## Calculated formation energies of crystals that contain aluminium

For this exercise we computed the formation energies of 10 crystals that contain aluminium with PBEsol, using VASP, and collected the results in the following table. The mean atomic mass in the table is not a result of the calculations, since it follows directly from the chemical formula.

```
crystal             formation energy (eV/atom)  mean atomic mass (u)
AlSb6As3P4 (R3m)                         0.123                  79.0
AlGa4As5 (Imm2)                         -0.335                  68.0
AlCoIr2 (P3m1)                          -0.158                 117.6
Al5CuRh2 (Pm)                           -0.548                  50.5
Hf3Al4C6 (R-3m)                         -0.533                  55.0
AlGa2In2SbAs4 (Cm)                      -0.233                  81.8
V3MnAl2B4 (Cm)                          -0.611                  30.5
Al5Ir (Pmmm)                            -0.306                  54.5
CaAlSiH (P3m1)                          -0.426                  24.0
Al2GaBiO6 (R3)                          -2.284                  42.9
```

There is a general tendency in the table for the mean atomic mass to increase as the formation energy increases. Not every pair follows the trend. Compare CaAlSiH and Al5CuRh2: the formation energy is -0.426 eV/atom for CaAlSiH and -0.548 eV/atom for Al5CuRh2, while the mean atomic mass is 24.0 u and 50.5 u, so here the mean atomic mass is lower for the crystal whose formation energy is higher. These results do not establish that every crystal listed can be made, and some of them exist only on paper.